Each of the 10 films that contain aluminium in the table was calculated with r2SCAN in the unnamed plane-wave code, and the columns give the minimum direct gap and ionisation energy that came out. The crystal structures were relaxed beforehand with PBEsol, a different method from the one used for these values.

```
crystal            crystal structure    film  minimum direct gap (eV)  ionisation energy (eV)
Ga3AlAs4(11-20)                  R3m  10.0 Å                      1.4                     5.3
AlBiO3(11-20)                    R3c  10.7 Å                      2.7                     6.1
AlGaIn2Sb4(11-20)               P3m1  11.2 Å                      1.2                     4.9
Al3Ga2Sb5(100)                    C2  19.4 Å                      0.7                     4.7
Ga3AlN4(010)                      Cm   6.3 Å                      2.5                     6.1
YAlO3(11-20)                    R-3c   7.9 Å                      4.6                     6.7
NbAlO4(010)                     Pnc2   4.6 Å                      4.4                     9.1
Al4SbP3(11-20)                   R3m   4.0 Å                      2.3                     5.9
AlInSbP(11-20)                   R3m  10.5 Å                      1.0                     4.9
ScAl2InN4(11-20)                P3m1   5.0 Å                      1.6                     4.9
```

Among these crystals, Al3Ga2Sb5(100) has the smallest minimum direct gap, 0.7 eV, while YAlO3(11-20) has the largest minimum direct gap, 4.6 eV. Crystals with a larger minimum direct gap tend to have a higher ionisation energy as well, though this is not a strict rule. The tendency does not hold for YAlO3(11-20) and NbAlO4(010). The minimum direct gap of YAlO3(11-20) is larger, 4.6 eV compared with 4.4 eV, but its ionisation energy, 6.7 eV, is lower than that of NbAlO4(010), 9.1 eV. The 3 crystals that contain oxygen have a mean minimum direct gap of 3.9 eV, the others one of 1.5 eV.